Calculated formation energy and band gap of crystals of space group R3m

The table lists the formation energy and band gap of 18 crystals of space group R3m, as calculated with LDA in ABINIT 10.8.3. The mean atomic mass is not a result of the calculations but follows from the chemical formula.

```
crystal   formation energy (eV/atom)  band gap (eV)  mean atomic mass (u)
Al2CuAg                        -0.04            0.0                    56
KNbO3                          -2.90            2.0                    36
Al2O3                          -3.36            4.3                    20
AlInP2                         -0.39            1.2                    51
K2TaNbO6                       -2.99            1.9                    45
MgZnTe2                        -0.60            1.3                    86
InAlN2                         -0.88            1.0                    42
WS2                            -1.03            0.9                    83
BiSb                            0.00            0.0                   165
Al2PN                          -0.83            0.0                    25
CaSnO3                         -2.43            1.7                    41
Al2AsP                         -0.54            1.2                    40
MgZnSe2                        -0.93            1.6                    62
Al2NiCu                        -0.11            0.0                    44
Al2SbP                         -0.30            0.4                    52
MgZnO2                         -2.30            1.8                    30
AlInAs2                        -0.32            0.6                    73
MoS2                           -1.10            0.7                    53
```

Averaged over the 5 crystals that contain oxygen, the band gap is 2.3 eV, compared with 0.7 eV for the rest of the table. A general tendency is observed for the formation energy to fall as the band gap rises. One departure is seen for MgZnTe2, whose band gap of 1.3 eV is larger than the 0.7 eV of MoS2, while its formation energy of -0.60 eV/atom is higher than the -1.10 eV/atom of MoS2.